UPET 0.3.1 was used to calculate the formation energy and density of 14 crystals of space group R-3m that contain tellurium with PET-OMat-S+D3(BJ), and the results were entered in the table.

| crystal | formation energy (eV/atom) | density (g/cm³) |
|---|---|---|
| PbBi6Te10 | −0.242 | 7.928 |
| Bi2Te2Se | −0.305 | 7.901 |
| Bi2TeSe2 | −0.308 | 7.751 |
| MnBi2Te4 | −0.206 | 7.609 |
| Bi3SbTe6 | −0.199 | 7.526 |
| MnBi2Te2Se2 | −0.273 | 7.411 |
| BiSbTe3 | −0.173 | 7.183 |
| Sb2Te3 | −0.128 | 6.514 |
| Sb2Te2Se | −0.199 | 6.389 |
| As2Te2Se | −0.073 | 6.248 |
| Sb2TeSe2 | −0.198 | 6.234 |
| InTe | −0.286 | 5.683 |
| NaLaTe2 | −1.402 | 5.247 |
| AlTe | −0.286 | 4.203 |

Of the crystals listed, As2Te2Se had the highest formation energy, −0.073 eV/atom, and NaLaTe2 had the lowest formation energy, −1.402 eV/atom. The formation energy of a crystal here gave no useful indication of its density. In the series As2Te2Se −0.073 eV/atom, Sb2Te2Se −0.199 eV/atom, Bi2Te2Se −0.305 eV/atom, each replacement by the next element down the same group lowered the formation energy.